## Crystals of space group Pmc2_1: lattice parameter c, volume per atom and formation energy

We calculate the lattice parameter c, volume per atom and formation energy of 8 crystals of space group Pmc2_1 with r2SCAN+D3(BJ)-ATM, using the unnamed code, and collect the results in the table below. These results say nothing about whether every crystal here can actually be made. Some exist only on paper.

```
crystal  c (Å)  volume per atom (Å³)  formation energy (eV/atom)
AlCdNO    5.26                 12.65                       -1.50
MgZnSe2   6.68                 24.21                       -1.13
MgZnTe2   7.26                 30.73                       -0.77
CaAlNO    5.13                 13.20                       -2.26
ZnAlNO    5.07                 10.95                       -1.71
MgZnO2    5.14                 11.71                       -2.27
Zr2S3O    7.26                 15.88                       -2.20
MgZnS2    6.34                 20.88                       -1.36
```

- Crystals with a larger lattice parameter c mostly have a larger volume per atom as well.
- One departure is seen for Zr2S3O, whose lattice parameter c of 7.26 Å is larger than the 6.68 Å of MgZnSe2, while its volume per atom of 15.88 Å³ is smaller than the 24.21 Å³ of MgZnSe2.
- The 3 crystals that contain aluminium have a mean lattice parameter c of 5.15 Å, the others one of 6.54 Å.